### Table of crystals of space group Imma with their mean nearest-neighbour distance, band gap and density

The following table collects calculated mean nearest-neighbour distance, band gap and density for 13 crystals of space group Imma. We obtain them with LDA in CP2K. The mean atomic mass in the table follows from the formula rather than from the calculations.

| crystal | mean atomic mass (u) | mean nearest-neighbour distance (Å) | band gap (eV) | density (g/cm³) |
|---|---|---|---|---|
| YAlO3 | 33 | 1.934 | 4.33 | 5.6 |
| ZnAlInO4 | 39 | 1.957 | 2.19 | 5.9 |
| Ge2SnN4 | 46 | 1.940 | 1.16 | 7.1 |
| GaInCdO4 | 52 | 2.046 | 1.12 | 6.9 |
| Si2Ge | 43 | 2.346 | 0.44 | 3.5 |
| ZnCdSnO4 | 51 | 2.037 | 0.43 | 6.9 |
| Cd2SnO4 | 58 | 2.097 | 0.15 | 7.1 |
| Sn | 119 | 2.988 | 0.00 | 7.6 |
| Si2C | 23 | 1.802 | 0.00 | 3.2 |
| InCuSnO4 | 52 | 2.045 | 0.00 | 7.0 |
| Ge2C | 52 | 1.884 | 0.00 | 6.0 |
| Sn2C | 83 | 2.055 | 0.00 | 7.0 |
| Pb2C | 142 | 2.205 | 0.00 | 10.4 |

In most cases, a crystal with a higher density also shows a higher mean atomic mass. Ge2SnN4 runs against this tendency: its density is higher than that of GaInCdO4 (7.1 g/cm³ against 6.9 g/cm³), yet its mean atomic mass is lower (46 u against 52 u). More room per atom explains the lower density of GaInCdO4: each atom occupies 12.4 Å³, against 10.7 Å³ in Ge2SnN4. This difference exceeds the effect of its heavier atoms.